### Calculated maximum gap near the Fermi level and outward shift of the neighbours of selenium vacancies

For each of 13 selenium vacancies, the table gives the maximum gap near the Fermi level and outward shift of the neighbours as calculated with PBE in GPAW 26.7.0.

```
crystal      crystal structure                                                       defect  max. gap near the Fermi level (eV)  mean outward shift of neighbours (Å)
PtSe2                        –                          Se vacancy, sheet, cell of 35 atoms                               0.627                                 -0.01
ZnSe                  wurtzite                                 Se vacancy, cell of 35 atoms                               1.458                                 -0.10
Ge2SeS                       –                          Se vacancy, sheet, cell of 31 atoms                               0.979                                 -0.45
BiSb3Te4Se2                  –  Se vacancy (next to 1 Bi and 5 Sb), sheet, cell of 19 atoms                               0.350                                 -0.10
TeSe5                       P1                   Se vacancy (site 1 of 5), cell of 29 atoms                               0.340                                 -0.15
B2SeC                      R3m                                 Se vacancy, cell of 27 atoms                               1.482                                 -0.24
GeSe                         –                          Se vacancy, sheet, cell of 35 atoms                               0.712                                 -0.44
Cd2TeSe                  P-4m2                                 Se vacancy, cell of 31 atoms                               0.984                                  0.03
Bi2Se3                       –            Se vacancy (3-fold site), sheet, cell of 34 atoms                               0.520                                 -0.07
ZnCd5Se5S                   Pm                   Se vacancy (site 4 of 5), cell of 23 atoms                               0.801                                 -0.14
Al2GaInSe4                   –  Se vacancy (next to 2 Al and 1 Ga), sheet, cell of 31 atoms                               1.120                                 -0.18
Mo3Se2S4                     –                          Se vacancy, sheet, cell of 35 atoms                               1.028                                  0.00
Ga2SeS                       –                          Se vacancy, sheet, cell of 35 atoms                               0.978                                 -0.28
```

No crystal in the table exceeds the Se vacancy in B2SeC in maximum gap near the Fermi level (1.482 eV), and none falls below the Se vacancy in TeSe5 (0.340 eV). The outward shift of the neighbours does not follow the maximum gap near the Fermi level in any consistent way here. The 3 crystals that contain tellurium have a mean maximum gap near the Fermi level of 0.558 eV, the remaining ones 0.971 eV.